Minimum direct gaps of crystals of three elements

The following table covers 13 crystals of three elements. Their minimum direct gaps are not measured values but results of LDA calculations that I carried out with Quantum ESPRESSO. Before these calculations, I relaxed the crystal structures with r2SCAN. The mean atomic mass is fixed by the formula of each crystal and is therefore not a calculated result.

```json
[
  {"crystal": "YTlSe2", "structure": "I4/mcm", "minimum direct gap (eV)": 1.406, "mean atomic mass (u)": 112.8},
  {"crystal": "Ga2TeS2", "structure": "I4_1md", "minimum direct gap (eV)": 1.993, "mean atomic mass (u)": 66.2},
  {"crystal": "Ba4ClF7", "structure": "Pm", "minimum direct gap (eV)": 5.639, "mean atomic mass (u)": 59.8},
  {"crystal": "Zr2HfO6", "structure": "P-3m1", "minimum direct gap (eV)": 3.600, "mean atomic mass (u)": 50.8},
  {"crystal": "Ga5In3N8", "structure": "P3m1", "minimum direct gap (eV)": 0.207, "mean atomic mass (u)": 50.3},
  {"crystal": "Al7As6P", "structure": "R3m", "minimum direct gap (eV)": 1.842, "mean atomic mass (u)": 47.8},
  {"crystal": "Ca3Ta2O8", "structure": "R-3m", "minimum direct gap (eV)": 3.973, "mean atomic mass (u)": 46.9},
  {"crystal": "BaTiO3", "structure": "I4/m", "minimum direct gap (eV)": 2.546, "mean atomic mass (u)": 46.6},
  {"crystal": "LaAlO3", "structure": "R-3c", "minimum direct gap (eV)": 3.857, "mean atomic mass (u)": 42.8},
  {"crystal": "MgZn2S3", "structure": "R3m", "minimum direct gap (eV)": 2.147, "mean atomic mass (u)": 41.9},
  {"crystal": "B5Sb2P3", "structure": "R3m", "minimum direct gap (eV)": 1.370, "mean atomic mass (u)": 39.0},
  {"crystal": "Sc3AlN4", "structure": "P2_1/m", "minimum direct gap (eV)": 0.182, "mean atomic mass (u)": 27.2},
  {"crystal": "AlB2N3", "structure": "Cc", "minimum direct gap (eV)": 3.405, "mean atomic mass (u)": 15.1}
]
```

The minimum direct gap ranges from 0.182 eV for Sc3AlN4 to 5.639 eV for Ba4ClF7. No clear trend links the minimum direct gaps in the table to the mean atomic masses. The 3 crystals that contain nitrogen have a mean minimum direct gap of 1.265 eV, and the others one of 2.837 eV.